# Computed values of net spin moment per atom, density of states near the Fermi level and degree of spin polarisation near the Fermi level for crystals of space group I4mm

VASP 6.6.1 calculations at the r2SCAN level were carried out for 12 crystals of space group I4mm, and the resulting net spin moment per atom, density of states near the Fermi level and degree of spin polarisation near the Fermi level are tabulated below. The crystal structures were relaxed beforehand with PBE.

| crystal | net moment per atom (μB) | DOS within 0.2 eV of the Fermi level (states/eV per atom) | degree of spin polarisation (%) |
|---|---|---|---|
| K2OsBrCl5 | 0.222 | 0.479 | 100.00 |
| NaLuVO4 | 0.143 | 0.493 | 99.90 |
| K2OsI5Br | 0.222 | 0.257 | 99.75 |
| NaLaVO4 | 0.143 | 0.502 | 99.30 |
| PrInPdO4 | 0.251 | 1.185 | 95.09 |
| LaNdCuO4 | 0.400 | 0.747 | 88.12 |
| SmCuBiO4 | 0.689 | 0.699 | 86.60 |
| FeCoNi | 1.791 | 0.818 | 68.75 |
| CoNiCu | 0.823 | 0.731 | 62.49 |
| FeCoPt | 1.767 | 0.593 | 54.78 |
| MnFeCo | 2.525 | 0.732 | 42.78 |
| Nb2VCN2 | 0.292 | 0.478 | 39.72 |

Crystals with a higher degree of spin polarisation near the Fermi level tend to have a smaller net spin moment per atom. An exception is formed by FeCoNi and Nb2VCN2: the degree of spin polarisation near the Fermi level of FeCoNi (68.75 %) is higher than that of Nb2VCN2 (39.72 %), yet its net spin moment per atom (1.791 μB) is larger than that of Nb2VCN2 (0.292 μB).